Calculations with rev-vdW-DF2, performed in CP2K 2026.2, provide the lattice parameter c and lattice parameter b of the 6 crystals of space group Pm that contain carbon shown below. As a quantity determined by the formula, the mean atomic mass is not among the calculated results.

```
crystal     c (Å)  mean atomic mass (u)   b (Å)
Si3Sn4C     8.733                  71.4  3.2220
Si3Ge4C     6.600                  48.3  3.7689
Si3Ge2SnC2  8.248                  46.5  3.1613
TaSi3C4     7.189                  39.2  2.8128
Si2GeC      6.158                  35.2  3.6229
Si5C3       5.899                  22.1  3.1955
```

As a rule, though with some exceptions, the lattice parameter c is larger for crystals whose mean atomic mass is higher. The tendency does not hold for Si3Ge4C and Si3Ge2SnC2: Si3Ge4C has the higher mean atomic mass of the two, 48.3 u against 46.5 u, but its lattice parameter c, 6.600 Å, is smaller than that of Si3Ge2SnC2, 8.248 Å. Of the crystals listed, Si3Sn4C has the largest lattice parameter c, at 8.733 Å, and Si5C3 has the smallest, at 5.899 Å.